**Mean nearest-neighbour distance and net spin moment per atom computed for elemental crystals**

Listed below are 6 elemental crystals with their mean nearest-neighbour distance and net spin moment per atom, as calculated with PBEsol in the unnamed plane-wave code.

```
crystal  structure  mean nearest-neighbour distance (Å)  net moment per atom (μB)
Gd             hcp                                3.514                     7.621
Ni             hcp                                2.445                     0.619
Fe             bcc                                2.414                     2.107
Co           Fd-3m                                2.398                     1.716
Co             bcc                                2.395                     1.700
Fe          I4/mmm                                2.393                     0.000
```

Gd showed the largest mean nearest-neighbour distance in the table (3.514 Å), while the smallest mean nearest-neighbour distance, 2.393 Å, was found for Fe (I4/mmm). The crystals with the larger net spin moment per atom generally also had the larger mean nearest-neighbour distance. Compared with Ni, Co (Fd-3m) had a larger net spin moment per atom, 1.716 μB against 0.619 μB, but a smaller mean nearest-neighbour distance, 2.398 Å against 2.445 Å, contrary to the tendency.